**Crystals of space group R-3m: calculated density and Fermi velocity**

I ran r2SCAN+rVV10 calculations in VASP 6.6.1 for 7 crystals of space group R-3m, and the table below gives the density and Fermi velocity that came out of them.

```json
[
  {"crystal": "W2SiC", "density (g/cm³)": 13.45, "mean Fermi velocity (×10⁵ m/s)": 5.28},
  {"crystal": "Mo2SiC", "density (g/cm³)": 7.50, "mean Fermi velocity (×10⁵ m/s)": 4.21},
  {"crystal": "Cd2TeSe", "density (g/cm³)": 7.11, "mean Fermi velocity (×10⁵ m/s)": 4.19},
  {"crystal": "CuO2", "density (g/cm³)": 5.49, "mean Fermi velocity (×10⁵ m/s)": 2.31},
  {"crystal": "ZrBr", "density (g/cm³)": 5.65, "mean Fermi velocity (×10⁵ m/s)": 1.76},
  {"crystal": "FeCl2", "density (g/cm³)": 3.41, "mean Fermi velocity (×10⁵ m/s)": 1.64},
  {"crystal": "YCl", "density (g/cm³)": 3.69, "mean Fermi velocity (×10⁵ m/s)": 0.96}
]
```

The density ranges from 3.41 g/cm³ for FeCl2 up to 13.45 g/cm³ for W2SiC. The Fermi velocity follows the density fairly well, in the sense that crystals whose density is higher mostly have a higher Fermi velocity too. ZrBr and CuO2 go against the trend. With a density of 5.65 g/cm³, ZrBr lies above CuO2 at 5.49 g/cm³, while its Fermi velocity is lower, at 1.76 ×10⁵ m/s against 2.31 ×10⁵ m/s.